Here we compare 7 point defects in crystals that contain fluorine in terms of their maximum atomic spin moment and maximum gap near the Fermi level. The values were computed with PBE0@PBE, using GPAW. The geometries used here come from an earlier relaxation with r2SCAN.

| crystal | crystal structure | defect | max. spin moment of an atom (μB) | max. gap near the Fermi level (eV) |
|---|---|---|---|---|
| BeF2 | P3_121 | 16.7% O | 0.516 | 5.134 |
| PbClF | P4/nmm | S-doped, cell of 24 atoms | 0.429 | 2.255 |
| KIF4 | I4/mcm | S-doped, cell of 24 atoms | 0.403 | 4.003 |
| H4NF | P6_3mc | C-doped, cell of 36 atoms | 0.262 | 4.508 |
| Cs2SiF6 | Fm-3m | F vacancy, cell of 35 atoms | 0.220 | 5.987 |
| MgF2 | rutile | F vacancy, cell of 23 atoms | 0.038 | 6.155 |
| BaClF | P4/nmm | Cl vacancy, cell of 23 atoms | 0.015 | 5.196 |

- In this set, no crystal exceeds BeF2 with 16.7% O in maximum atomic spin moment (0.516 μB), and none falls below the Cl vacancy in BaClF (0.015 μB).
- Crystals with a larger maximum atomic spin moment mostly show a smaller maximum gap near the Fermi level, even if a few do not follow this pattern.
- A counterexample is provided by BeF2 with 16.7% O and S-doped KIF4. With a maximum atomic spin moment of 0.516 μB, BeF2 with 16.7% O lies above S-doped KIF4 at 0.403 μB, but its maximum gap near the Fermi level, at 5.134 eV, is larger than the 4.003 eV found for S-doped KIF4.